## Results for crystals of space group P-3m1: density, formation energy and volume per atom

The table below lists the density, formation energy and volume per atom of 18 crystals of space group P-3m1, which I calculated with PBE+D3(BJ) in VASP. The mean atomic mass in the table is not a result of the calculations. It follows directly from the formula.

| crystal | density (g/cm³) | formation energy (eV/atom) | mean atomic mass (u) | volume per atom (Å³) |
|---|---|---|---|---|
| Mg4H2O5 | 3.2 | -2.3731 | 16 | 8.546 |
| CaLi2SnO4 | 3.8 | -1.9957 | 30 | 12.859 |
| Nb3Cl8 | 3.9 | -1.3972 | 51 | 21.589 |
| HfTiS4 | 4.9 | -1.5287 | 59 | 19.853 |
| ZrHfS4 | 5.1 | -1.6792 | 66 | 21.643 |
| VBrN | 5.2 | -0.2976 | 48 | 15.436 |
| Ge2Se3S | 5.3 | -0.1870 | 69 | 21.553 |
| La2PI2 | 5.5 | -1.7949 | 113 | 34.229 |
| SiSn4Se10 | 5.8 | -0.3325 | 86 | 24.631 |
| TiSn3Se8 | 5.9 | -0.5258 | 86 | 24.423 |
| ZrSn4Se10 | 5.9 | -0.5612 | 90 | 25.381 |
| HfSnSe2S2 | 6.2 | -0.9332 | 87 | 23.263 |
| ReMoS4 | 6.7 | -0.6885 | 68 | 17.023 |
| GaTlTeSe | 6.7 | -0.1889 | 120 | 29.784 |
| HfSeS | 7.0 | -1.5158 | 97 | 22.830 |
| HfMoSe4 | 7.5 | -0.8542 | 98 | 21.848 |
| HfTiTe4 | 7.6 | -0.7488 | 123 | 26.757 |
| Hf3Nb2Te10 | 8.2 | -0.6357 | 133 | 26.834 |

If I compare two crystals from the table, the one with the larger volume per atom more often than not has the higher mean atomic mass. I would point to SiSn4Se10 and HfMoSe4 as a case that goes against this. Although SiSn4Se10 has the larger volume per atom (24.631 Å³, compared with 21.848 Å³), its mean atomic mass (86 u) is lower than that of HfMoSe4 (98 u). If we sort the table by volume per atom, Mg4H2O5 comes at one end with 8.546 Å³ and La2PI2 at the other with 34.229 Å³. Splitting the table into the 3 crystals that contain tellurium and the rest, I find mean values of volume per atom of 27.792 Å³ and 21.007 Å³. I would single out Nb3Cl8 and HfMoSe4: close in volume per atom (21.589 Å³, 21.848 Å³), clearly apart in mean atomic mass (51 u, 98 u).